# Table of maximum gap near the Fermi level and substitution energy for bismuth-doped crystals that contain oxygen

I calculated the maximum gap near the Fermi level and substitution energy of 9 bismuth-doped crystals that contain oxygen with r2SCAN, using VASP 6.6.1, and collected the results in the following table.

```
crystal    crystal structure                      defect  max. gap near the Fermi level (eV)  substitution energy (eV)
GeSnO4                  Cmmm  Bi-doped, cell of 24 atoms                               0.812                      3.22
TiO2                    Pbcn  Bi-doped, cell of 24 atoms                               1.320                      7.81
Zn4GeSnO8              F-43m  Bi-doped, cell of 28 atoms                               1.345                      3.32
Ge2SnO6                   C2  Bi-doped, cell of 36 atoms                               1.597                      2.54
MgZn3O4                 P3m1  Bi-doped, cell of 32 atoms                               1.655                      6.36
Mg2GeO4               spinel  Bi-doped, cell of 56 atoms                               1.908                      3.54
Mg2ZnCdO4               Pmm2  Bi-doped, cell of 32 atoms                               2.083                      3.48
Mg2ZnO3                P-3m1  Bi-doped, cell of 48 atoms                               2.230                      9.05
K2CdSe2O6               R-3m  Bi-doped, cell of 44 atoms                               3.623                      2.22
```

I looked for a link between maximum gap near the Fermi level and substitution energy but found none that was clear in these data. The mean maximum gap near the Fermi level was 1.251 eV for the 3 crystals that contain tin and 2.136 eV for the remaining ones.